## Films with (010) faces that contain sulfur: calculated mean nearest-neighbour distance, ionisation energy, band gap and electron affinity

Here are the mean nearest-neighbour distance, ionisation energy, band gap and electron affinity I calculated for 8 films with (010) faces that contain sulfur, using HSE06 as implemented in the unnamed code.

| crystal | crystal structure | film | mean nearest-neighbour distance (Å) | ionisation energy (eV) | band gap (eV) | electron affinity (eV) |
|---|---|---|---|---|---|---|
| Mg2CdSeS2(010) | Cmc2_1 | 7.1 Å | 2.4166 | 6.84 | 3.500 | 3.342 |
| MgHgS2(010) | Cm | 8.2 Å | 2.4212 | 6.70 | 2.755 | 3.948 |
| ZnCd2Hg2S5(010) | Cm | 8.1 Å | 2.4139 | 6.41 | 2.233 | 4.182 |
| YS2(010) | C2/m | 4.3 Å | 2.4156 | 6.02 | 3.059 | 2.966 |
| Sc2TeS2(010) | Immm | 10.1 Å | 2.5684 | 5.98 | 2.122 | 3.853 |
| SrS3(010) | Aea2 | 16.1 Å | 2.2980 | 5.57 | 2.274 | 3.292 |
| Ag2GeTeS2(010) | Imm2 | 17.8 Å | 2.3773 | 5.55 | 1.077 | 4.471 |
| Ba2SrS3(010) | Immm | 9.3 Å | 3.0747 | 4.89 | 3.216 | 1.677 |

The band gap and the electron affinity broadly run against each other here, so that a larger band gap usually comes with a smaller electron affinity. An example that does not follow the pattern is Mg2CdSeS2(010), whose band gap of 3.500 eV exceeds the 3.059 eV of YS2(010), while the electron affinity of Mg2CdSeS2(010) (3.342 eV) is larger than that of YS2(010) (2.966 eV). The largest band gap belongs to Mg2CdSeS2(010) and the smallest band gap belongs to Ag2GeTeS2(010), with values of 3.500 eV and 1.077 eV.